### Calculated band gap, effective electron mass and effective hole mass of crystals of four elements

Using VASP 6.6.1, the band gap, effective electron mass and effective hole mass of 9 crystals of four elements were calculated with r2SCAN. The results are tabulated below. The calculations were performed on structures relaxed in advance with r2SCAN+rVV10.

```
crystal       structure  band gap (eV)  electron mass (mₑ)  hole mass (mₑ)
Pb4Sb2Te2S5        R-3m          0.466                0.13            0.14
Mg2ZnGe3O6           Pm          1.387                0.54            1.31
Pb4Bi4Te5Se5         Pm          0.874                0.23            0.27
GeBi3SbTe7         P3m1          0.659                0.16            0.15
MgCdPb2O4          I4mm          0.603                0.38            1.08
Ga3AsSeS2            Cm          0.343                0.37            0.41
Ge4TeSeS2            Pm          0.780                0.42            0.36
Sr2TaBiO6          Pmm2          2.057                2.56            1.13
GeSnSb4Te8         C2/m          0.344                0.10            0.08
```

The largest effective hole mass in the table is found for Mg2ZnGe3O6 (1.31 mₑ), the smallest for GeSnSb4Te8 (0.08 mₑ). Where the effective electron mass is larger, the effective hole mass is usually larger too. Not all crystals follow this pattern. For Ge4TeSeS2, the effective electron mass is 0.42 mₑ and thus larger than the 0.38 mₑ of MgCdPb2O4, while the effective hole mass of Ge4TeSeS2 (0.36 mₑ) is smaller than that of MgCdPb2O4 (1.08 mₑ).